Consider 8 point defects in crystals that contain aluminium. For each of them, maximum gap near the Fermi level and maximum atomic spin moment were calculated with PBEsol, using GPAW 26.7.0, and the results are collected in the table.

```
crystal    crystal structure                                                                defect  max. gap near the Fermi level (eV)  max. spin moment of an atom (μB)
ScAl2InO6                 R3                                          In vacancy, cell of 39 atoms                                 3.3                             0.294
LaYAl2O6                 R32                                          La vacancy, cell of 39 atoms                                 4.6                             0.189
KAlSiO4                 P6_3                                     Al interstitial, cell of 43 atoms                                 2.5                             0.257
AlAuAsBr                  Cc                                            Si-doped, cell of 32 atoms                                 0.7                             0.178
AlF3               ReO3 type                                           F vacancy, cell of 31 atoms                                 4.9                             0.097
AlN                 wurtzite  Mg-doped, −0.5% biaxial strain in the (0001) plane, cell of 36 atoms                                 4.1                             0.064
AlInP2                   R3m                   P vacancy (next to 3 Al and 1 In), cell of 27 atoms                                 0.8                             0.049
AlBN2                     Pm                                          Al vacancy, cell of 31 atoms                                 1.1                             0.107
```

No clear connection between maximum atomic spin moment and maximum gap near the Fermi level can be read from these values.